Below are the distance to the site's neighbours, change in volume per atom and substitution energy of 14 point defects in crystals that contain copper. They come from SevenNet-l3i5 calculations in SevenNet 0.13.0.

| crystal | crystal structure | defect | mean distance to neighbours (Å) | change in volume (%) | substitution energy (eV) |
|---|---|---|---|---|---|
| Cu3SbS4 | I-42m | Ti-doped, cell of 32 atoms | 2.31 | −1.893 | −3.1 |
| CuPb2TeO6 | I4/m | F-doped, cell of 50 atoms | 2.26 | 3.856 | −1.9 |
| ZrCuSiP | P4/nmm | Co-doped, cell of 32 atoms | 2.44 | −0.750 | −0.6 |
| MgCu4Sn | F-43m | Ga-doped, cell of 24 atoms | 2.92 | −1.214 | 0.1 |
| In3CuAs2Te2 | P-4m2 | Hg-doped, cell of 32 atoms | 2.85 | 2.478 | 0.2 |
| Cr2CuSe4 | spinel | Fe-doped, cell of 28 atoms | 2.41 | 1.488 | 0.4 |
| AlCuPt2 | P4/mmm | Au-doped, cell of 32 atoms | 2.77 | 1.422 | 0.6 |
| Hf2Al3Cu | R-3m | Cd-doped, cell of 24 atoms | 2.66 | 1.251 | 0.9 |
| NbCuPd6 | P4/mmm | Co-doped, cell of 32 atoms | 2.78 | −0.207 | 0.9 |
| GaCuS2 | I-42d | Sn-doped, cell of 32 atoms | 2.50 | 1.917 | 1.3 |
| AlInCu2S4 | I-4 | Pb-doped, cell of 32 atoms | 2.80 | 4.933 | 1.4 |
| Cr4AlCuS8 | F-43m | Sn-doped, cell of 28 atoms | 2.60 | 2.873 | 1.4 |
| AlCu2BS4 | I-4 | Sn-doped, cell of 32 atoms | 2.47 | 1.910 | 2.1 |
| ZnCuO2 | P3m1 | N-doped, cell of 36 atoms | 1.97 | −0.549 | 3.7 |

The distance to the site's neighbours is largest for Ga-doped MgCu4Sn, at 2.92 Å, and smallest for N-doped ZnCuO2, at 1.97 Å. The change in volume per atom does not follow the distance to the site's neighbours in any clear way here. Au-doped AlCuPt2 and Pb-doped AlInCu2S4 have nearly the same distance to the site's neighbours, 2.77 Å and 2.80 Å. Their changes in volume per atom differ clearly: 1.422 % and 4.933 %.

The energies are for neutral defects. Atoms are taken from or given to the pure elements.